Each of the 13 crystals of space group Cm below was calculated with PBE+U in VASP, and the table gives the resulting maximum atomic spin moment, formation energy and volume per atom.

\begin{tabular}{lrrr}
\hline
crystal & max. spin moment of an atom (μB) & formation energy (eV/atom) & volume per atom (Å³) \\
\hline
LuMn4B3O10 & 4.6 & -2.691 & 11.10 \\
Li4Mn5Sb3O16 & 4.6 & -2.075 & 11.74 \\
Ta4Mn3O13 & 4.6 & -2.846 & 14.75 \\
V8Mn3NiO16 & 4.6 & -2.357 & 11.56 \\
Ti3Fe2Bi6O18 & 4.3 & -2.216 & 13.63 \\
BaVFeO4 & 4.1 & -2.397 & 16.44 \\
Sr5MnCo2O10 & 3.6 & -2.427 & 14.32 \\
Cs3Co2NiF9 & 2.8 & -2.642 & 17.26 \\
Co5B3O9F & 2.8 & -2.012 & 10.20 \\
Sr4Mg3NiF16 & 1.9 & -3.841 & 13.92 \\
K2V2Al2O7 & 1.8 & -2.562 & 18.87 \\
K3V8O17 & 1.8 & -2.467 & 13.09 \\
NaV3AlO8 & 1.1 & -2.616 & 10.92 \\
\hline
\end{tabular}

Cs3Co2NiF9 and NaV3AlO8 have nearly the same formation energy, -2.642 eV/atom and -2.616 eV/atom, yet their maximum atomic spin moments clearly differ: 2.8 μB and 1.1 μB. In this table the formation energy and the maximum atomic spin moment show no clear relation.